### Films that contain germanium: electron affinity, ionisation energy and minimum direct gap

What follows are the calculated electron affinity, ionisation energy and minimum direct gap of 14 films that contain germanium. The method was r2SCAN, and the program was VASP. The atomic positions and cells come from an earlier relaxation with PBEsol.

```
crystal,crystal structure,film,electron affinity (eV),ionisation energy (eV),minimum direct gap (eV)
GeSnO4(001),P-42_1m,6.1 Å,6.384,8.285,1.96
PtGeO3(010),Cc,11.7 Å,5.311,5.982,0.68
Zn2GeSn2O8(100),C2/m,10.4 Å,5.128,7.550,2.42
GeO2(100),P4_32_12,10.0 Å,5.009,8.749,3.74
Si3GeC2(100),Imm2,8.0 Å,5.004,5.369,0.49
Ge15As2N18(0001),–,"8 Å, As at the surface",4.587,5.827,1.30
GeSe2(110),I-42d,8.2 Å,4.561,6.309,1.76
MgGeAs2(110),I-42d,10.6 Å,4.330,5.437,1.12
GeSnTeS(11-20),R3m,6.2 Å,4.091,4.549,0.49
GeSnTe2(010),Cm,4.3 Å,3.846,4.479,0.79
Ge3Sn(001),C2/m,"7.2 Å, H-capped",3.711,5.040,1.40
SiGeSn2(11-20),R3m,"8.5 Å, H-capped",3.665,4.651,1.17
Si3Ge(11-20),R3m,"9.7 Å, H-capped",3.510,4.768,1.26
SiGe2Sn(11-20),R3m,"4.1 Å, H-capped",2.940,5.120,2.26
```

- Look down the table, and a pattern appears. A higher ionisation energy generally goes with a larger electron affinity.
- SiGe2Sn(11-20) and GeSnTeS(11-20) go against this tendency. SiGe2Sn(11-20) has the higher ionisation energy, 5.120 eV against 4.549 eV. Yet its electron affinity is smaller, 2.940 eV against 4.091 eV.
- The ionisation energy spans a range from 4.479 eV for GeSnTe2(010) to 8.749 eV for GeO2(100).
- Split the table in two. The 4 crystals that contain oxygen average 7.642 eV in ionisation energy, and the remaining ones average 5.155 eV.